### Band gap, electron affinity and surface energy across films with (11-20) faces

For 19 films with (11-20) faces, the band gap, electron affinity and surface energy were computed at the PBE level with GPAW 26.7.0. The table gives the results.

\begin{tabular}{lrrrrr}
\hline
crystal & crystal structure & film & band gap (eV) & electron affinity (eV) & surface energy (J/m²) \\
\hline
LaYO3(11-20) & P3m1 & 7.6 Å & 2.833 & 1.36 & 1.0 \\
TaGaC2(11-20) & R3m & 6.9 Å & 0.630 & 3.59 & 1.9 \\
Ga2InAs3(11-20) & P3m1 & 8.4 Å & 0.994 & 3.97 & 0.5 \\
Al2InSb2As(11-20) & P3m1 & 4.4 Å & 1.489 & 3.69 & 0.4 \\
Si3C(11-20) & R3m & 3.4 Å & 0.799 & 4.22 & 0.7 \\
CaClF(11-20) & P6\_3/mmc & 5.9 Å & 4.814 & 1.88 & 0.5 \\
RbYS2(11-20) & R-3m & 6.1 Å & 1.792 & 2.27 & 0.7 \\
ZnHgSeS(11-20) & R3m & 6.2 Å & 1.300 & 4.42 & 0.3 \\
Li3LaSeC(11-20) & P3m1 & 10.1 Å & 0.981 & 1.93 & 0.6 \\
Al2PN(11-20) & P3m1 & 7.0 Å & 1.526 & 3.80 & 0.4 \\
Ge2SnPb(11-20) & P3m1 & 8.9 Å & 0.170 & 4.25 & 0.5 \\
MgPbTeSe(11-20) & R3m & 8.5 Å & 1.586 & 3.49 & 0.2 \\
Si6SnC(11-20) & R3m & 3.8 Å & 0.178 & 4.49 & 0.8 \\
ZnHgS2(11-20) & R3m & 4.0 Å & 1.863 & 4.09 & 0.2 \\
KSbO3(11-20) & R-3 & 5.5 Å & 2.391 & 3.68 & 0.5 \\
InCuSeS(11-20) & P3m1 & 6.0 Å & 0.376 & 4.64 & 0.3 \\
Al2SbP(11-20) & R3m & 16.6 Å & 0.511 & 4.24 & 0.5 \\
In2SbP(11-20) & R3m & 4.4 Å & 1.459 & 3.63 & 0.3 \\
In2CS(11-20) & R3m & 11.5 Å & 0.312 & 4.44 & 0.7 \\
\hline
\end{tabular}

At the top of the electron affinity range stands InCuSeS(11-20) with 4.64 eV. At the bottom stands LaYO3(11-20) with 1.36 eV. The table shows a tendency for the band gap to drop as the electron affinity rises.

An exception appears between ZnHgS2(11-20) (electron affinity 4.09 eV, band gap 1.863 eV) and Li3LaSeC(11-20) (electron affinity 1.93 eV, band gap 0.981 eV). The electron affinity is larger for ZnHgS2(11-20), but its band gap is larger. ZnHgSeS(11-20) and TaGaC2(11-20) do not follow the tendency either. ZnHgSeS(11-20) reaches the larger electron affinity of the two (4.42 eV against 3.59 eV), yet its band gap (1.300 eV) is larger than that of TaGaC2(11-20) (0.630 eV).